## Volume per atom and density for a set of crystals of space group Fmm2 that contain oxygen

For 6 crystals of space group Fmm2 that contain oxygen, volume per atom and density were calculated with PBE using VASP. The results are given below. Unlike the other columns, the mean atomic mass does not come from the calculations but from the formula.

| crystal | volume per atom (Å³) | mean atomic mass (u) | density (g/cm³) |
|---|---|---|---|
| BO | 8.77 | 13.4 | 2.54 |
| BeCdO2 | 17.57 | 38.4 | 3.62 |
| NiO | 13.16 | 37.3 | 4.71 |
| Ga3O2 | 16.17 | 48.2 | 4.95 |
| PrScO | 20.88 | 67.3 | 5.35 |
| TaBiO | 22.36 | 135.3 | 10.05 |

Crystals with a larger volume per atom tend to have a higher mean atomic mass as well. Compared with Ga3O2, BeCdO2 has a larger volume per atom (17.57 Å³ against 16.17 Å³) but a lower mean atomic mass (38.4 u against 48.2 u), contrary to the tendency. TaBiO has the largest volume per atom, at 22.36 Å³. BO has the smallest, at 8.77 Å³.